The 17 films that contain carbon in the table were treated with r2SCAN in VASP, and their work function and density of states near the Fermi level are given as calculated. Geometries come from a separate, earlier relaxation with PBE.

| crystal | crystal structure | film | work function (eV) | DOS within 0.2 eV of the Fermi level (states/eV per atom) |
|---|---|---|---|---|
| TaNbC(11-20) | P3m1 | 4.7 Å | 3.502 | 0.78 |
| LaNiC2(010) | Amm2 | 4.6 Å | 3.249 | 0.72 |
| Hf6C5(110) | C2/m | 4.7 Å | 3.100 | 0.70 |
| Ti4C3N(11-20) | R-3m | 4.6 Å | 3.942 | 0.44 |
| Si5SnC2(010) | Cm | 5.4 Å | 5.074 | 0.41 |
| Ti6CN5(010) | C2/m | 13.6 Å | 2.940 | 0.38 |
| NbC(001) | rock salt | 9.0 Å | 3.550 | 0.37 |
| NbMoCN(11-20) | P3m1 | 8.8 Å | 3.747 | 0.37 |
| TaNb2C3(001) | I4/mmm | 6.7 Å | 3.373 | 0.35 |
| Hf2CN(010) | Pmmn | 4.6 Å | 2.341 | 0.33 |
| Hf5CN4(110) | I4/m | 15.3 Å | 2.507 | 0.31 |
| TiTa2C3(001) | Immm | 14.1 Å | 4.032 | 0.31 |
| ZrTaC2(110) | P4/mmm | 6.9 Å | 3.262 | 0.27 |
| ZrTiC2(11-20) | R-3m | 9.6 Å | 3.436 | 0.26 |
| Hf5NbC6(010) | C2/m | 14.7 Å | 3.318 | 0.26 |
| ZrTa2C3(010) | Immm | 6.8 Å | 3.301 | 0.19 |
| GePb3C2(11-20) | P3m1 | 6.0 Å | 3.666 | 0.19 |

The work function and the density of states near the Fermi level show no clear relation in this table.